**Shear modulus, linear thermal expansion coefficient at 300 K, Poisson's ratio and entropy at 298 K of crystals that contain hafnium**

We used Quantum ESPRESSO with PBEsol to calculate the shear modulus, linear thermal expansion coefficient at 300 K, Poisson's ratio and entropy at 298 K of 19 crystals that contain hafnium. The table shows the values.

| crystal | shear modulus (GPa) | linear thermal expansion at 300 K (×10⁻⁶/K) | Poisson's ratio | entropy at 298 K (J/(K·mol of atoms)) |
|---|---|---|---|---|
| HfTiB4 (Pmmm) | 257 | 4.8 | 0.13 | 11.66 |
| YHf2B6 (R-3m) | 225 | 5.1 | 0.13 | 14.07 |
| HfNbB4 (Pmmm) | 239 | 5.4 | 0.17 | 13.52 |
| Hf2CN (P4/mmm) | 208 | 5.6 | 0.20 | 20.33 |
| ZrHfC2 (P4/mmm) | 181 | 5.4 | 0.20 | 17.86 |
| HfTiC2 (P4/mmm) | 185 | 6.0 | 0.21 | 16.31 |
| HfS2 (Fd-3m) | 31 | 9.4 | 0.22 | 30.05 |
| HfSiSe (P4/nmm) | 84 | 9.0 | 0.22 | 28.68 |
| Hf2SiGeS2 (P-4m2) | 96 | 8.4 | 0.22 | 27.35 |
| HfAlB4 (Pmmm) | 147 | 7.5 | 0.24 | 13.75 |
| Hf2TiN3 (I4/mmm) | 172 | 6.0 | 0.25 | 20.22 |
| ZrHf3N4 (P4/mmm) | 170 | 6.1 | 0.25 | 21.32 |
| HfBe (CsCl type) | 73 | 7.4 | 0.26 | 26.38 |
| HfOs (CsCl type) | 127 | 5.5 | 0.28 | 35.20 |
| HfRh3 (Cu3Au type) | 126 | 8.0 | 0.28 | 33.99 |
| HfGeO4 (I4_1md) | 101 | 4.4 | 0.30 | 18.68 |
| Hf2Au (I4/mmm) | 62 | 8.5 | 0.32 | 45.49 |
| HfPd2 (I4/mmm) | 43 | 9.9 | 0.39 | 40.31 |
| HfAlAu2 (Heusler) | 25 | 11.5 | 0.42 | 46.93 |

Crystals with a higher entropy at 298 K mostly have a lower shear modulus. Hf2CN and HfAlB4 go against this tendency. The entropy at 298 K of Hf2CN is higher (20.33 J/(K·mol of atoms) against 13.75 J/(K·mol of atoms)), yet its shear modulus is higher (208 GPa against 147 GPa).